**Overview of point defects in crystals that contain molybdenum with calculated maximum shift of a host atom and defect formation energy**

We calculate the maximum shift of a host atom and defect formation energy of 8 point defects in crystals that contain molybdenum with PBE, using the unnamed code, and collect the values in the table below.

```
crystal      crystal structure                                                           defect  max. shift of a host atom (Å)  defect formation energy (eV)
LaMo6S8                    R-3                                La interstitial, cell of 31 atoms                           0.61                          0.07
Fe3Mo3N                  Fd-3m                                Mo interstitial, cell of 29 atoms                           0.29                          5.17
WMoSi2Ge2                 Amm2  Si vacancy (next to 3 Ge, 3 Mo, 2 Si and 2 W), cell of 35 atoms                           0.21                          2.20
Ti4Mo4C5                    Cm                       Ti vacancy (site 1 of 3), cell of 25 atoms                           0.10                          4.60
Al2Fe3Mo3C2              P-4m2                Al-on-Mo antisite (site 1 of 2), cell of 30 atoms                           0.09                          0.15
MoSiGe                  Pmn2_1                      Ge vacancy (10-fold site), cell of 23 atoms                           0.08                          3.25
TaW2Mo2N5                P-6m2                        N vacancy (next to 6 W), cell of 39 atoms                           0.07                         -0.24
NbWMo2                    Cmm2                      Mo vacancy (14-fold site), cell of 35 atoms                           0.04                          3.61
```

We find no clear link between the defect formation energy and the maximum shift of a host atom in this set. Of all entries, the Mo interstitial in Fe3Mo3N reaches the highest defect formation energy (5.17 eV), while the N vacancy in TaW2Mo2N5 shows the lowest (-0.24 eV). The defects are neutral, and their energies refer to atoms exchanged with the pure elements.